# Calculated mean nearest-neighbour distance and formation energy for crystals of space group Cm

We calculated mean nearest-neighbour distance and formation energy for 12 crystals of space group Cm with MACE-MPA-0, using MACE. The table gives the results.

```
crystal	mean nearest-neighbour distance (Å)	formation energy (eV/atom)
Sc3Al2InN6	2.16	-1.27
Al2Ga2P3N	2.13	-0.53
Nb2O5	1.94	-2.66
Al4SbN3	1.97	-0.78
AlGa3In2As6	2.51	-0.32
Al6AsP5	2.32	-0.31
Al3B3AsN5	1.65	-0.67
Ga3In3As5P	2.52	-0.27
Si8GeSn3	2.44	0.11
Zr2HfMoN4	2.25	-1.15
AlGa3AsP3	2.39	-0.45
Ge2BiSbSe5	2.63	-0.25
```

The formation energy is highest for Si8GeSn3, at 0.11 eV/atom, and lowest for Nb2O5, at -2.66 eV/atom. A higher formation energy generally goes with a larger mean nearest-neighbour distance in this set. Al3B3AsN5 departs from this. Its formation energy is higher than that of Sc3Al2InN6 (-0.67 eV/atom against -1.27 eV/atom), yet its mean nearest-neighbour distance is smaller (1.65 Å against 2.16 Å).